Below are volume per atom and density of 11 crystals with the rock-salt structure. All values come from PBEsol+SOC calculations in the unnamed code.

| crystal | volume per atom (Å³) | density (g/cm³) |
|---|---|---|
| KBr | 35.11 | 2.81 |
| KI | 42.97 | 3.21 |
| RbBr | 40.17 | 3.42 |
| NaI | 32.78 | 3.80 |
| MgSe | 20.25 | 4.24 |
| SrO | 16.81 | 5.12 |
| BaTe | 41.83 | 5.26 |
| SnTe | 31.09 | 6.58 |
| ZrC | 12.72 | 6.74 |
| AgBr | 22.85 | 6.82 |
| ZrN | 11.80 | 7.40 |

ZrN has the highest density in the table, 7.40 g/cm³. The lowest density, 2.81 g/cm³, belongs to KBr. In most cases, the volume per atom decreases as the density increases.

One exception is BaTe compared with NaI: its density is higher (5.26 g/cm³ against 3.80 g/cm³), but its volume per atom is larger (41.83 Å³ against 32.78 Å³). Although BaTe has the larger volume per atom, it is the denser of the two because its atoms are heavier on average, 132 u against 75 u for NaI.